### Data on band gaps for crystals that contain zinc

Using Quantum ESPRESSO at the PBE level, we calculated the band gaps of 8 crystals that contain zinc. The table summarizes the results. These calculations start from structures relaxed with PBEsol. Mean atomic masses follow from the composition and are not outputs of the calculations.

```
crystal,structure,band gap (eV),mean atomic mass (u)
ZnGeN2,Pna2_1,1.9,41.5
ZnSiN2,Pna2_1,3.5,30.4
ZnSnPbCl6,P312,1.6,67.1
MgZn2CdO4,P3m1,0.5,41.4
Zn2SeS,P6_3mc,1.6,60.4
HfZn2,cubic Laves,0.0,103.1
ZnCuPt2,Heusler,0.0,129.8
Zn4HgAs3,P4/mmm,0.0,85.9
```

In most cases, the band gap is smaller where the mean atomic mass is higher. ZnSnPbCl6 departs from this trend: its mean atomic mass of 67.1 u exceeds the 41.4 u of MgZn2CdO4, yet its band gap of 1.6 eV is larger than the 0.5 eV of MgZn2CdO4.